Minimum direct gaps of crystals that contain oxygen

Here are 16 crystals that contain oxygen with their minimum direct gaps. The values come from PW91 calculations run in FLEUR. All structures come from an earlier relaxation with PBEsol. The mean atomic mass column isn't a calculated result. It follows directly from the formula.

```
crystal,minimum direct gap (eV),mean atomic mass (u)
ZnO (zinc blende),0.724,41
In2O3 (R3m),0.990,56
ScBiO3 (cubic perovskite),1.085,60
TiSiO4 (Cmmm),1.117,23
LiRhO2 (R-3m),1.144,35
LiCoO2 (R-3m),1.190,24
BaSnO3 (cubic perovskite),1.292,61
MgZnO2 (P3m1),1.834,30
HfSiO4 (Cmmm),1.944,45
BaTiO3 (P4mm),2.261,47
KScSn2O6 (P4/mmm),2.302,42
LiNbO3 (cubic perovskite),2.533,30
AlGa2InO6 (R3),2.920,38
Mg3ZnO4 (Pm-3m),3.471,25
BaZr2PbO6 (Pmm2),3.594,62
HfO2 (fluorite),3.843,70
```

There is no clear trend linking minimum direct gap to mean atomic mass among these crystals. Keep in mind that some of these crystals exist only on paper. Calculations of this kind don't show which ones can be made.